# Maximum zone-centre phonon frequency without LO shift and mean nearest-neighbour distance of crystals of space group P3m1

The maximum zone-centre phonon frequency without LO shift and mean nearest-neighbour distance of 12 crystals of space group P3m1 were calculated with AM05, using SIESTA, and are collected in the table. Unlike the other quantities, the mean atomic mass is obtained from the formula rather than from the calculations.

| crystal | max. phonon at Γ, no LO shift (cm⁻¹) | mean atomic mass (u) | mean nearest-neighbour distance (Å) |
|---|---|---|---|
| MgGeN2 | 803 | 31.24 | 1.892 |
| Pb2TeSe | 120 | 155.24 | 3.025 |
| MgZn3O4 | 595 | 35.56 | 1.980 |
| Zn3SnO4 | 546 | 47.36 | 2.019 |
| Li3LaBiP | 428 | 66.61 | 2.727 |
| GaIn2Sb3 | 208 | 110.77 | 2.756 |
| ZnCdO2 | 538 | 52.45 | 2.022 |
| MgSiSb2 | 352 | 73.98 | 2.626 |
| MgSiAs2 | 428 | 50.56 | 2.396 |
| AlGaInSb3 | 317 | 96.13 | 2.696 |
| MgHg2Te3 | 245 | 134.71 | 2.841 |
| MgSiP2 | 539 | 28.58 | 2.289 |

Across the table, maximum zone-centre phonon frequency without LO shift and mean nearest-neighbour distance tend to run in opposite directions: crystals with a higher maximum zone-centre phonon frequency without LO shift mostly have a smaller mean nearest-neighbour distance. Comparing Li3LaBiP with MgSiSb2 gives a counterexample. The maximum zone-centre phonon frequency without LO shift of Li3LaBiP (428 cm⁻¹) exceeds that of MgSiSb2 (352 cm⁻¹), while the mean nearest-neighbour distance of Li3LaBiP (2.727 Å) is larger than that of MgSiSb2 (2.626 Å).